# Data brief on sheets that contain sulfur: layer spacing, minimum direct gap, energy above the bulk and mean nearest-neighbour distance

I ran r2SCAN+rVV10 calculations in VASP on 11 sheets that contain sulfur, and the table below collects their layer spacing, minimum direct gap, energy above the bulk and mean nearest-neighbour distance.

| crystal | form | layer spacing (Å) | minimum direct gap (eV) | energy above the bulk (J/m²) | mean nearest-neighbour distance (Å) |
|---|---|---|---|---|---|
| GeSnS3 | 2 layers | 7.1020 | 1.881 | 0.34 | 2.2921 |
| Ge2Sb2S5 | 2 layers | 15.5522 | 0.623 | 0.30 | 2.6704 |
| PdS2 | 2 layers | 3.7604 | 1.466 | 0.45 | 2.1640 |
| HfSeS | 2 layers | 6.0712 | 1.906 | 0.31 | 2.5810 |
| MoSeS | 3 layers | 6.3678 | 0.538 | 0.43 | 2.4486 |
| GaInS2 | 4 layers | 7.8959 | 1.070 | 0.29 | 2.4302 |
| SnS2 | 4 layers | 5.9743 | 2.088 | 0.28 | 2.5695 |
| ZrS2 | 2 layers | 5.8899 | 1.994 | 0.30 | 2.5663 |
| SnSeS | 3 layers | 6.1183 | 1.311 | 0.29 | 2.6264 |
| WS2 | 3 layers | 6.2591 | 1.935 | 0.39 | 2.4048 |
| Bi2S3 | 2 layers | 9.3950 | 1.104 | 0.28 | 2.7756 |

Where the energy above the bulk is higher, the mean nearest-neighbour distance is usually smaller. HfSeS and GaInS2 do not fit the tendency. With 0.31 J/m² against 0.29 J/m², HfSeS has the higher energy above the bulk, while its mean nearest-neighbour distance of 2.5810 Å is larger than the 2.4302 Å of GaInS2. Of all entries, Bi2S3 shows the largest mean nearest-neighbour distance, 2.7756 Å. At the other end is PdS2, with 2.1640 Å.